The table below lists density and lattice parameter a for 11 crystals with the half-Heusler structure, all calculated with PET-OMat-S in UPET 0.3.1.

| crystal | density (g/cm³) | a (Å) |
|---|---|---|
| ScNiBi | 8.5 | 6.250 |
| AlNiCu | 5.8 | 5.562 |
| MnCoS | 6.0 | 5.449 |
| TiFeSn | 6.8 | 6.012 |
| CdHF | 5.6 | 5.383 |
| MnAuSn | 9.5 | 6.366 |
| ErNiBi | 10.8 | 6.445 |
| MgPtSb | 8.8 | 6.358 |
| SrHF | 3.5 | 5.864 |
| TaCoSb | 11.3 | 5.971 |
| ErNiSb | 9.2 | 6.309 |

As a rule, crystals with a higher density here also have a larger lattice parameter a, though not every pair follows it. The tendency does not hold for TaCoSb and MgPtSb. The density is 11.3 g/cm³ for TaCoSb and 8.8 g/cm³ for MgPtSb, while the lattice parameter a is 5.971 Å and 6.358 Å respectively, so the lattice parameter a of TaCoSb is smaller. Of all entries, ErNiBi has the largest lattice parameter a, at 6.445 Å, and CdHF the smallest, at 5.383 Å.